The 10 crystals of space group Pmc2_1 that contain oxygen in the table are listed with their volume per atom, lattice parameter c and band gap. These were obtained from calculations with PBEsol in Quantum ESPRESSO.

| crystal | volume per atom (Å³) | c (Å) | band gap (eV) |
|---|---|---|---|
| CsRbAs2O4 | 20.997 | 7.96 | 3.716 |
| ZrHfO4 | 20.787 | 6.47 | 4.322 |
| HfTiO4 | 18.362 | 6.14 | 2.768 |
| ZrTiO4 | 18.419 | 6.13 | 2.799 |
| ZnCdO2 | 13.834 | 5.48 | 0.000 |
| InHgSnO4 | 13.638 | 5.48 | 0.000 |
| InCuSnO4 | 11.832 | 5.35 | 0.000 |
| TiSiO4 | 18.658 | 5.22 | 3.748 |
| MgZnO2 | 11.822 | 5.16 | 2.054 |
| ZnGeO2 | 14.971 | 5.06 | 2.057 |

Crystals with a larger band gap mostly have a larger volume per atom as well. MgZnO2 and ZnCdO2 run against this tendency. MgZnO2 has the larger band gap, 2.054 eV against 0.000 eV, but its volume per atom, 11.822 Å³, is smaller than the 13.834 Å³ of ZnCdO2.

The band gaps obtained with PBEsol usually fall short of measured band gaps.